### Computed values of formation energy and density of states at the Fermi level for crystals of space group I4/mmm that contain cobalt

For 6 crystals of space group I4/mmm that contain cobalt, the formation energy and density of states at the Fermi level were calculated with PBEsol, using the unnamed plane-wave code, and the results are collected in the following table.

| crystal | formation energy (eV/atom) | DOS at the Fermi level (states/eV per atom) |
|---|---|---|
| ZrTi2Co2 | 0.0229 | 1.4 |
| ZrCo2Pt2 | -0.3154 | 0.8 |
| Mg2CoNi4RhC2 | -0.1820 | 0.8 |
| ZrCo2Sn2 | -0.0653 | 0.7 |
| ZrCo2Si2 | -0.8909 | 0.5 |
| Co2NiSi6 | -0.5701 | 0.2 |

At one end of the range lies ZrTi2Co2, whose formation energy of 0.0229 eV/atom is the highest in the table. At the other end lies ZrCo2Si2, with -0.8909 eV/atom. On the whole, a higher density of states at the Fermi level is accompanied by a higher formation energy, though some exceptions occur. An exception to this is found in ZrCo2Pt2 and ZrCo2Sn2. The density of states at the Fermi level of ZrCo2Pt2 is higher (0.8 states/eV per atom against 0.7 states/eV per atom), yet its formation energy is lower, at -0.3154 eV/atom compared with -0.0653 eV/atom.